Collected here are 7 crystals that contain sulfur together with their shear modulus, bulk modulus and minimum direct gap, as calculated in VASP with HSE06+D3.

```
crystal           shear modulus (GPa)  bulk modulus (GPa)  minimum direct gap (eV)
AlSnPS (P3m1)                   17.38                  29                     1.82
ScSiS3 (P-31m)                  15.99                  27                     1.99
ZrS2 (CdI2 type)                20.75                  30                     2.57
AlGePS (P3m1)                   19.71                  32                     2.73
AlSiPS (P3m1)                   19.75                  33                     2.87
Al2SeS (Cm)                     11.69                  19                     3.21
CSO (R3m)                        2.58                   5                     6.37
```

Of the crystals in the table, AlSiPS has the highest bulk modulus, at 33 GPa, while CSO has the lowest, at 5 GPa. The shear modulus and the bulk modulus largely go together: a higher shear modulus usually comes with a higher bulk modulus. ZrS2 and AlGePS provide a counterexample. The shear modulus of ZrS2 is higher (20.75 GPa against 19.71 GPa), but the bulk modulus of ZrS2 is lower (30 GPa against 32 GPa). The 3 crystals that contain phosphorus have a mean bulk modulus of 31 GPa, against 20 GPa for the others.